### Computed band gap and volume per atom for crystals that contain rubidium

The following table holds band gap and volume per atom of 9 crystals that contain rubidium, as computed with PBEsol in Quantum ESPRESSO.

| crystal | band gap (eV) | volume per atom (Å³) |
|---|---|---|
| RbOs2O6 (Fd-3m) | 0.000 | 14.4 |
| RbFeF3 (cubic perovskite) | 0.000 | 14.1 |
| Rb4Br3Cl (Pm-3m) | 4.356 | 38.9 |
| Rb2SnI6 (Fm-3m) | 0.000 | 41.8 |
| RbBi2 (I4_1/amd) | 0.000 | 36.0 |
| Rb2SnCl6 (Fm-3m) | 2.427 | 28.6 |
| Rb2Na (P-3m1) | 0.000 | 67.3 |
| RbO (Immm) | 1.821 | 21.6 |
| Cs2RbCl3 (P-3m1) | 5.098 | 32.3 |

Comparing the band gap with the volume per atom across the table reveals no clear pattern. Among these crystals, Rb2Na shows the largest volume per atom (67.3 Å³), while RbFeF3 shows the smallest (14.1 Å³). PBEsol usually gives band gaps smaller than those measured.